Crystals that contain lead: band gaps

Using GPAW 26.7.0 with WC, we calculated the band gaps of 11 crystals that contain lead. The table summarises these values. All structures had first been relaxed with PBEsol, and the calculations were then done on those structures. Unlike the other columns, the mean atomic mass needs no calculation of the crystal. The formula fixes it.

| crystal | structure | band gap (eV) | mean atomic mass (u) |
|---|---|---|---|
| Cs2PbSe3 | C2/m | 0.93 | 118.3 |
| BaZr2PbO6 | P4/mmm | 3.28 | 62.3 |
| HfSnPb2O6 | P4mm | 2.33 | 80.8 |
| VMnPbAs | P3m1 | 0.00 | 97.0 |
| TiSnPb2O6 | Pmm2 | 2.12 | 67.7 |
| HfSnPb2O6 | Pmm2 | 2.31 | 80.8 |
| Cu4PbP10 | R3m | 0.25 | 51.4 |
| WPbO4 | I4_1/a | 3.02 | 75.8 |
| SnPb | Pmma | 0.00 | 163.0 |
| Pb4As2O | I4/mmm | 0.00 | 142.1 |
| Ag3Pb3AsP2 | P-6 | 0.00 | 120.2 |

If we separate out the 6 crystals that contain oxygen, their band gap averages 2.18 eV. For the rest, the average is 0.24 eV. There is a general tendency for the band gap to be smaller in crystals whose mean atomic mass is higher. An exception appears with HfSnPb2O6 (P4mm) and Cu4PbP10. The band gap of HfSnPb2O6 (P4mm) is larger (2.33 eV, against 0.25 eV for Cu4PbP10), even though HfSnPb2O6 (P4mm) has the higher mean atomic mass (80.8 u, against 51.4 u). As a rule, band gaps from WC come out smaller than those found by measurement.